Crystals with the rutile structure, band gaps from calculation

Table contents: band gaps of 10 crystals with the rutile structure, from LDA (VWN) calculations performed with FLEUR. Crystal structures were relaxed beforehand with PBE. Unlike the other columns, the mean atomic mass follows from the chemical formula rather than from calculation.

| crystal | band gap (eV) | mean atomic mass (u) |
|---|---|---|
| MgF2 | 6.484 | 20.77 |
| HfO2 | 3.737 | 70.16 |
| PbCl2 | 2.881 | 92.70 |
| PbBr2 | 2.406 | 122.34 |
| TiO2 | 1.753 | 26.62 |
| SnO2 | 0.495 | 50.24 |
| WO2 | 0.000 | 71.95 |
| PbO2 | 0.000 | 79.73 |
| GeTe2 | 0.000 | 109.28 |
| RuO2 | 0.000 | 44.36 |

Crystals that contain oxygen (6 in total) show a mean band gap of 0.998 eV, compared with 2.943 eV for the others. No clear relation between band gap and mean atomic mass is apparent in this set.